Below are 10 crystals that contain germanium with their mean nearest-neighbour distance, density and formation energy, as calculated using VASP 6.6.1 with r2SCAN.

<table>
<tr><th>crystal</th><th>mean nearest-neighbour distance (Å)</th><th>density (g/cm³)</th><th>formation energy (eV/atom)</th></tr>
<tr><td>Ta2AlGe (Immm)</td><td>2.6919</td><td>11.555</td><td>−0.152</td></tr>
<tr><td>AlMoGe (P3_212)</td><td>2.6184</td><td>7.256</td><td>−0.272</td></tr>
<tr><td>ScZn2Ge2 (I4/mmm)</td><td>2.6145</td><td>6.073</td><td>−0.220</td></tr>
<tr><td>Ge7Sn (P-43m)</td><td>2.4977</td><td>5.343</td><td>0.035</td></tr>
<tr><td>Ga2Pt6Ge (P-6)</td><td>2.4911</td><td>16.539</td><td>−0.448</td></tr>
<tr><td>Si4Ge3Sn (P-43m)</td><td>2.4396</td><td>4.102</td><td>0.082</td></tr>
<tr><td>Si5Ge6Sn (P3m1)</td><td>2.4272</td><td>4.270</td><td>0.068</td></tr>
<tr><td>Ni2SiGe (P2_1)</td><td>2.3561</td><td>7.575</td><td>−0.213</td></tr>
<tr><td>Ni3PtSi2Ge2 (Pm)</td><td>2.3365</td><td>8.854</td><td>−0.417</td></tr>
<tr><td>Ge2Bi2O7 (Fd-3m)</td><td>2.0098</td><td>8.523</td><td>−1.580</td></tr>
</table>

By and large, formation energy decreases as density increases across these crystals. One exception: Ta2AlGe has the higher density (11.555 g/cm³ against 7.256 g/cm³ for AlMoGe), yet its formation energy (−0.152 eV/atom) is higher than that of AlMoGe (−0.272 eV/atom). At the top of the formation energy range sits Si4Ge3Sn with 0.082 eV/atom. At the bottom is Ge2Bi2O7 with −1.580 eV/atom. Splitting the table, the 3 crystals that contain tin average 0.062 eV/atom in formation energy, while the remaining ones average −0.472 eV/atom.